For 8 crystals that contain chlorine, the table gives shear modulus, elastic constant C33 and bulk modulus as calculated with AM05 in SIESTA.

| crystal | shear modulus (GPa) | C33 (GPa) | bulk modulus (GPa) |
|---|---|---|---|
| LiBiCl6 (R-3) | 6.77 | 34 | 17.54 |
| NaCaLaCl6 (P312) | 10.61 | 34 | 28.81 |
| SnClF (P4/nmm) | 20.40 | 62 | 54.06 |
| BaClF (P4/nmm) | 20.48 | 66 | 47.01 |
| PbClF (P4/nmm) | 20.91 | 72 | 56.86 |
| CaClF (P4/nmm) | 28.17 | 70 | 55.18 |
| MgZr2As3Cl (P4/mmm) | 45.48 | 201 | 86.51 |
| MgZr2N3Cl (P4/mmm) | 72.66 | 351 | 163.58 |

The elastic constant C33 and the shear modulus tend to rise together: a crystal whose elastic constant C33 is higher usually has a higher shear modulus. Compare PbClF with CaClF: PbClF has the higher elastic constant C33, 72 GPa against 70 GPa, and still its shear modulus (20.91 GPa) is lower than that of CaClF (28.17 GPa). At the top of the range, MgZr2N3Cl reaches a shear modulus of 72.66 GPa. At the bottom stands LiBiCl6 with 6.77 GPa.